# Calculated electron affinity and band gap for films with (110) faces that contain sulfur

Calculated electron affinity and band gap of 11 films with (110) faces that contain sulfur are collected in the table. All values were obtained with PBE in Quantum ESPRESSO 7.5.

\begin{tabular}{lrrrr}
\hline
crystal & crystal structure & film & electron affinity (eV) & band gap (eV) \\
\hline
CdS(110) & zinc blende & 16.8 Å & 4.642 & 1.367 \\
Cd7Se2S5(110) & – & 15 Å, Se at the surface & 4.504 & 1.221 \\
GaCuS2(110) & I-42d & 5.7 Å & 4.457 & 1.039 \\
SiS2(110) & – & 10 Å, S at the surface & 4.316 & 2.433 \\
Zn3SO2(110) & Cmc2\_1 & 5.2 Å & 4.285 & 1.997 \\
Si5Te2S8(110) & – & 10 Å, Te at the surface & 4.146 & 1.633 \\
MgSnPb4S6(110) & P2/m & 10.8 Å & 3.943 & 0.700 \\
ZnS(110) & zinc blende & 11.6 Å & 3.782 & 2.295 \\
BeS(110) & zinc blende & 15.5 Å & 3.686 & 2.787 \\
Mg2SO(110) & P4/mmm & 19.4 Å & 2.492 & 3.063 \\
Y2Si2SO6(110) & – & 11 Å, S at the surface & 2.409 & 4.216 \\
\hline
\end{tabular}

The largest band gap in the set belongs to Y2Si2SO6(110), at 4.216 eV, while MgSnPb4S6(110) has the smallest band gap, at 0.700 eV. Crystals with a larger band gap tend to have a smaller electron affinity.

CdS(110) departs from this trend. Its band gap is larger than that of MgSnPb4S6(110) (1.367 eV against 0.700 eV), yet its electron affinity is larger (4.642 eV against 3.943 eV). Separating the 3 crystals that contain oxygen from the rest gives a mean band gap of 3.092 eV for this group and 1.684 eV for the remainder.